The table lists the lattice parameter c and minimum optical phonon frequency of 6 crystals of space group P-3m1 that contain selenium, calculated with rVV10 in VASP. The column for mean atomic mass is derived from the formula alone.

```
crystal    c (Å)  mean atomic mass (u)  min. optical phonon at Γ (cm⁻¹)
Ca2Al2Se5  16.76                 58.78                               37
Mg2Al2Se5  16.14                 55.27                               36
Al2Cd2Se5  16.43                 74.85                               33
PtSnSe4    11.14                104.95                               27
Sc2Ge2Se5  16.09                 70.00                              -34
Zn2Al2Se5  16.00                 64.40                              -85
```

Where the minimum optical phonon frequency is higher, the lattice parameter c is usually larger too. Compare Mg2Al2Se5 and Al2Cd2Se5: the minimum optical phonon frequency is 36 cm⁻¹ for Mg2Al2Se5 and 33 cm⁻¹ for Al2Cd2Se5, yet the lattice parameter c of Mg2Al2Se5, 16.14 Å, is smaller than that of Al2Cd2Se5, 16.43 Å. The minimum optical phonon frequency ranges from -85 cm⁻¹ for Zn2Al2Se5 to 37 cm⁻¹ for Ca2Al2Se5.

Imaginary frequencies are reported here as negative values. A structure with at least one of them is not stable in the form that was calculated.